Sheets that contain sulfur compared by electron affinity, ionisation energy and band gap

Calculated values of electron affinity, ionisation energy and band gap for 16 sheets that contain sulfur are collected in the table. The calculations used r2SCAN in GPAW. The crystal structures were relaxed beforehand with another method, PBE.

```
crystal         electron affinity (eV)  ionisation energy (eV)  band gap (eV)
Zr2Hf2Te3Se3S2                    5.03                   5.330           0.30
ZrHf2TeSe3S2                      5.00                   5.447           0.45
Al2Ge2S5                          5.37                   5.519           0.15
Ge2Sb2S5                          4.85                   5.654           0.81
As2SeS2                           3.69                   5.978           2.29
Hf4Se5S3                          5.00                   6.041           1.04
TiS2                              5.79                   6.061           0.27
Zr2Se3S                           5.17                   6.080           0.91
Bi2Se2S                           5.07                   6.271           1.20
Zr2Hf2Se3S5                       5.22                   6.330           1.11
Sn2Se3S                           5.30                   6.376           1.08
HfPtS4                            5.29                   6.404           1.11
Bi2S3                             5.31                   6.680           1.37
HfS2                              5.08                   6.735           1.65
Sc2Se2S                           5.11                   6.771           1.66
SnS2                              5.25                   7.146           1.90
```

Crystals with a higher ionisation energy mostly have a larger band gap as well, though not without exceptions. HfPtS4 runs against this: its ionisation energy is higher than that of As2SeS2 (6.404 eV against 5.978 eV), yet its band gap, 1.11 eV, is smaller than the 2.29 eV of As2SeS2. The ionisation energy hardly separates As2SeS2 (5.978 eV) from Hf4Se5S3 (6.041 eV). Their band gap, however, does: 2.29 eV for As2SeS2 and 1.04 eV for Hf4Se5S3. The band gap is largest for As2SeS2 (2.29 eV) and smallest for Al2Ge2S5 (0.15 eV).